This section treats 12 elemental crystals. The table gives their Fermi velocity, density of states near the Fermi level and volume per atom, each computed with vdW-DF in SIESTA 5.4.2.

| crystal | mean Fermi velocity (×10⁵ m/s) | DOS within 0.2 eV of the Fermi level (states/eV per atom) | volume per atom (Å³) |
|---|---|---|---|
| Ti (fcc) | 3.3 | 1.782 | 17.842 |
| W (fcc) | 4.6 | 1.329 | 16.834 |
| Ta (fcc) | 5.6 | 1.228 | 19.136 |
| Ca (fcc) | 4.0 | 1.206 | 41.454 |
| Ti (hcp) | 2.6 | 1.182 | 17.854 |
| Ti (P6/mmm) | 2.1 | 1.022 | 17.593 |
| Ba (bcc) | 4.5 | 0.946 | 57.313 |
| Sr (bcc) | 3.4 | 0.842 | 52.255 |
| Li (R-3m) | 7.7 | 0.490 | 20.077 |
| W (bcc) | 8.0 | 0.467 | 16.578 |
| Na (bcc) | 11.6 | 0.430 | 37.258 |
| Al (fcc) | 14.5 | 0.421 | 17.076 |

Ba shows the largest volume per atom in the table (57.313 Å³), while W (bcc) shows the smallest (16.578 Å³). The Fermi velocity does not follow the volume per atom in any evident way here. For the 3 crystals that contain titanium, the volume per atom averages 17.763 Å³. The remaining crystals average 30.887 Å³. Consider W (fcc) and Al. Their volume per atom nearly coincides at 16.834 Å³ and 17.076 Å³, while the Fermi velocity takes the distinct values 4.6 ×10⁵ m/s and 14.5 ×10⁵ m/s.